Debye temperature, Young's modulus and Poisson's ratio for crystals of four elements

The table lists 19 crystals of four elements with their Debye temperature, Young's modulus and Poisson's ratio, calculated with PET-OMAD-S in UPET. Mean atomic masses are taken from the formulas, not from the calculations.

```
crystal	structure	mean atomic mass (u)	elastic Debye temperature (K)	Young's modulus (GPa)	Poisson's ratio
Ta3Mo3C5N	P2	75	597	463.60	0.2472
ScGaIn2N4	R-3m	50	533	244.37	0.2828
Ti2VCN2	P3m1	31	858	416.43	0.2490
Al3GaIn4N8	P3m1	45	493	182.41	0.3066
Ti2Ru3MoSi3	Amm2	64	477	239.46	0.3147
Nb2Si4Ge3C3	P3m1	46	375	102.07	0.3508
HfTaVN3	P3m1	75	470	302.72	0.3101
Y4MgZnSe8	F-43m	77	224	51.68	0.3469
InCdSbS	R3m	95	202	49.55	0.3224
Sr2CaSbN	P4/mmm	70	340	100.62	0.1811
Al2In3P4N	R3m	54	348	92.04	0.3055
Al4Bi2SbAs	P-42m	90	236	63.54	0.2811
ZrNbSiGe	Pmm2	71	326	117.13	0.3507
Mg2TiSnO6	R3	31	604	199.12	0.2849
In2BSb2P	P3m1	86	240	66.05	0.3130
CaTiPN	R3m	33	544	156.67	0.2913
MgScSe2I	I-4m2	71	204	38.61	0.3481
AlGaIn4Sb6	P3m1	107	206	55.15	0.2896
Zr8TeSe3N8	Imm2	60	452	192.16	0.2868
```

The Debye temperature and the Young's modulus tend to increase together. Against the tendency, the Young's modulus of CaTiPN is lower than that of HfTaVN3 (156.67 GPa against 302.72 GPa), although CaTiPN has the higher Debye temperature (544 K against 470 K).

Al2In3P4N and ZrNbSiGe likewise depart from the tendency. The Debye temperature of Al2In3P4N is higher (348 K against 326 K), but its Young's modulus, at 92.04 GPa, is lower than the 117.13 GPa of ZrNbSiGe. Mean Young's modulus: 327.37 GPa for the 3 crystals that contain carbon, 134.46 GPa for all others.